# A table of substitution energy and change in volume per atom for point defects in crystals that contain tin

The following table collects substitution energy and change in volume per atom for 8 point defects in crystals that contain tin. These are calculated values, obtained with r2SCAN+rVV10 using the unnamed plane-wave code.

```
crystal     crystal structure                      defect  substitution energy (eV)  change in volume (%)
SnSe2               CdI2 type  Si-doped, cell of 27 atoms                       2.6                 -2.51
Au2PdSn3                 R-3c  Ni-doped, cell of 24 atoms                       0.8                 -1.17
Zr2AuIrSn2                R3m  Fe-doped, cell of 24 atoms                       2.3                 -0.81
Pt2Sn3S10                C2/m  As-doped, cell of 45 atoms                       2.2                 -0.64
Ge4SnTe4Se                R3m   I-doped, cell of 30 atoms                       0.5                 -0.08
Cu2ZnSnSe4              I-42m  Mn-doped, cell of 32 atoms                      -0.5                  1.95
LaNi2SiSn                I4mm  In-doped, cell of 25 atoms                       0.4                  2.57
GeSn6C5                  P3m1  As-doped, cell of 36 atoms                       0.1                  3.87
```

The substitution energy ranges from -0.5 eV for Mn-doped Cu2ZnSnSe4 to 2.6 eV for Si-doped SnSe2. The substitution energy and the change in volume per atom tend to move in opposite directions: where the substitution energy is higher, the change in volume per atom is mostly smaller. An exception is Fe-doped Zr2AuIrSn2. Its substitution energy (2.3 eV) is higher than that of Ni-doped Au2PdSn3 (0.8 eV), while its change in volume per atom (-0.81 %) is larger than that of Ni-doped Au2PdSn3 (-1.17 %). Each defect is neutral, and its energy is calculated for an exchange of atoms with the pure elements.